**Single layers: band gap and mean nearest-neighbour distance**

The table lists the band gap and mean nearest-neighbour distance of 8 single layers, which we calculate with r2SCAN in VASP.

```
crystal      band gap (eV)  mean nearest-neighbour distance (Å)
Mo4Te2SeS5             1.5                               2.4634
Al6Te5Se               2.2                               2.5777
CdPb5O6                2.6                               2.2511
GeTeSe                 0.0                               2.6556
V2MoO8                 1.6                               1.7159
NbPtTe2Se2             0.0                               2.5955
GaIn3Te2Se2            1.5                               2.6519
YI                     0.0                               3.1181
```

The band gap and the mean nearest-neighbour distance run in opposite directions, with a larger band gap generally going with a smaller mean nearest-neighbour distance. The tendency does not hold for Al6Te5Se and Mo4Te2SeS5. With a band gap of 2.2 eV, Al6Te5Se exceeds Mo4Te2SeS5 (1.5 eV) in this respect, but its mean nearest-neighbour distance of 2.5777 Å is larger than that of Mo4Te2SeS5, which is 2.4634 Å.